Crystals that contain magnesium, transverse speed of sound, Poisson's ratio and maximum zone-centre phonon frequency without LO shift from calculation

The table lists the transverse speed of sound, Poisson's ratio and maximum zone-centre phonon frequency without LO shift of 10 crystals that contain magnesium, calculated with MACE-MPA-0 in MACE.

| crystal | transverse speed of sound (km/s) | Poisson's ratio | max. phonon at Γ, no LO shift (cm⁻¹) |
|---|---|---|---|
| Mg2HgTe2Se (I-4m2) | 1.708 | 0.33 | 253 |
| MgTe (wurtzite) | 1.821 | 0.34 | 241 |
| Sr2MgPd2 (C2/c) | 1.944 | 0.29 | 230 |
| MgTiPtO4 (Imma) | 2.058 | 0.37 | 554 |
| Mg2TeS (R3m) | 2.279 | 0.35 | 307 |
| Mg2ZnCdO4 (Amm2) | 2.529 | 0.37 | 565 |
| Li4Mg2SiSn (Cmm2) | 3.149 | 0.23 | 397 |
| MgNb2O6 (Cmmm) | 3.991 | 0.29 | 830 |
| Mg4SiGeSn2O12 (R3) | 4.515 | 0.26 | 727 |
| Mg4SiSnO8 (P2/m) | 4.585 | 0.24 | 772 |

Among the listed crystals, transverse speed of sound is highest for Mg4SiSnO8 (4.585 km/s) and lowest for Mg2HgTe2Se (1.708 km/s). The data show a general trend of transverse speed of sound rising with maximum zone-centre phonon frequency without LO shift. Compared with Sr2MgPd2, Mg2HgTe2Se has a higher maximum zone-centre phonon frequency without LO shift (253 cm⁻¹ against 230 cm⁻¹), while its transverse speed of sound is lower (1.708 km/s against 1.944 km/s). Crystals that contain silicon (3 in total) show a mean transverse speed of sound of 4.083 km/s, compared with 2.333 km/s for the others.

Such calculations give no indication of whether every crystal here can be made. Some are hypothetical.